Calculated volume per atom and formation energy for crystals that contain germanium

For 9 crystals that contain germanium, the table gives the volume per atom and formation energy as calculated in the unnamed plane-wave code at the HSE06 level. The mean atomic mass is not a calculated result. It follows directly from the formula.

| crystal | volume per atom (Å³) | mean atomic mass (u) | formation energy (eV/atom) |
|---|---|---|---|
| TaWGe (P4/nmm) | 16.30 | 145.8 | -0.08 |
| SiGePb6O2 (P4/mmm) | 24.38 | 137.6 | 0.00 |
| SrIrGe3 (I4mm) | 20.17 | 99.5 | -0.58 |
| AuGe4 (Ccce) | 18.95 | 97.5 | 0.24 |
| ZnCu2GeTe4 (I-4) | 27.53 | 96.9 | -0.31 |
| ZnCu2GeTe2Se2 (P1) | 24.73 | 84.8 | -0.39 |
| ZrGe2 (Cmcm) | 18.06 | 78.8 | -0.67 |
| MnCoRhGe (F-43m) | 13.13 | 72.4 | -0.57 |
| Ti3NbGe2 (I4mm) | 16.10 | 63.6 | -0.61 |

Of all entries, AuGe4 has the highest formation energy (0.24 eV/atom) and ZrGe2 the lowest formation energy (-0.67 eV/atom). Crystals with a higher formation energy mostly have a higher mean atomic mass as well.

AuGe4 and TaWGe run counter to this tendency. The formation energy of AuGe4 (0.24 eV/atom) exceeds that of TaWGe (-0.08 eV/atom), whereas the mean atomic mass of AuGe4 (97.5 u) is lower than that of TaWGe (145.8 u). ZnCu2GeTe4 and SrIrGe3 also go against the tendency. With -0.31 eV/atom, ZnCu2GeTe4 has a higher formation energy than SrIrGe3 with -0.58 eV/atom. Its mean atomic mass is nevertheless lower: 96.9 u against 99.5 u.